**Table of volume per atom, minimum optical phonon frequency, density and formation energy: crystals of space group Amm2 that contain oxygen**

The following table gives volume per atom, minimum optical phonon frequency, density and formation energy for 7 crystals of space group Amm2 that contain oxygen. These are calculated values, obtained with MACE 0.3.16 at the MACE-MPA-0 level.

```json
[
  {"crystal": "BaSiO3", "volume per atom (Å³)": 13.95, "min. optical phonon at Γ (cm⁻¹)": 123.3, "density (g/cm³)": 5.080, "formation energy (eV/atom)": -2.811},
  {"crystal": "K3TaNb2O9", "volume per atom (Å³)": 13.52, "min. optical phonon at Γ (cm⁻¹)": -81.1, "density (g/cm³)": 5.142, "formation energy (eV/atom)": -2.672},
  {"crystal": "ZrHfGe2O6", "volume per atom (Å³)": 14.54, "min. optical phonon at Γ (cm⁻¹)": -233.2, "density (g/cm³)": 5.835, "formation energy (eV/atom)": -2.496},
  {"crystal": "ZrGeO3", "volume per atom (Å³)": 14.77, "min. optical phonon at Γ (cm⁻¹)": -257.5, "density (g/cm³)": 4.764, "formation energy (eV/atom)": -2.434},
  {"crystal": "Li8TiSnO8", "volume per atom (Å³)": 10.69, "min. optical phonon at Γ (cm⁻¹)": 113.3, "density (g/cm³)": 3.021, "formation energy (eV/atom)": -2.243},
  {"crystal": "BaCu2PbO4", "volume per atom (Å³)": 16.18, "min. optical phonon at Γ (cm⁻¹)": -145.3, "density (g/cm³)": 6.870, "formation energy (eV/atom)": -1.315},
  {"crystal": "CaGeSnPb5O2", "volume per atom (Å³)": 25.40, "min. optical phonon at Γ (cm⁻¹)": -138.2, "density (g/cm³)": 8.494, "formation energy (eV/atom)": -0.583}
]
```

The data suggest that the density is generally higher for crystals with a larger volume per atom. ZrGeO3 and K3TaNb2O9 are an exception: the volume per atom of ZrGeO3 is larger (14.77 Å³ against 13.52 Å³), but its density of 4.764 g/cm³ is lower than that of K3TaNb2O9 (5.142 g/cm³). Density is obtained by dividing the mean atomic mass by the volume per atom. If these are in u and Å³, a factor of 1.6605 converts the result to g/cm³. For density, the extremes are CaGeSnPb5O2 at 8.494 g/cm³ and Li8TiSnO8 at 3.021 g/cm³, the former being the highest and the latter the lowest in the table. The phonon table reports imaginary frequencies as negative numbers. A structure showing such a value is not stable in the form considered.